Below are calculated values of the net spin moments per atom for 8 crystals that contain magnesium, obtained with LDA in CP2K. Before the calculations, the structures were relaxed with a different method, PBEsol. The mean atomic mass is not a result of the calculations but follows directly from the formula.

\begin{tabular}{lrr}
\hline
crystal & net moment per atom (μB) & mean atomic mass (u) \\
\hline
MgFeO2 (P4/mmm) & 0.74 & 28.04 \\
MgCr2O4 (I4\_1/amd) & 0.00 & 27.47 \\
Mg2MnSe3 (Immm) & 0.00 & 56.74 \\
MgFe2O3 (I4/mmm) & 1.33 & 30.67 \\
MgCr2Se4 (spinel) & 0.86 & 63.45 \\
MgMnGe (P4/nmm) & 0.69 & 50.62 \\
MgMn6InC2 (Fm-3m) & 1.27 & 49.28 \\
MgCr4CdSe8 (F-43m) & 0.86 & 69.75 \\
\hline
\end{tabular}

Within this table, the mean atomic mass and the net spin moment per atom show no clear relation to each other.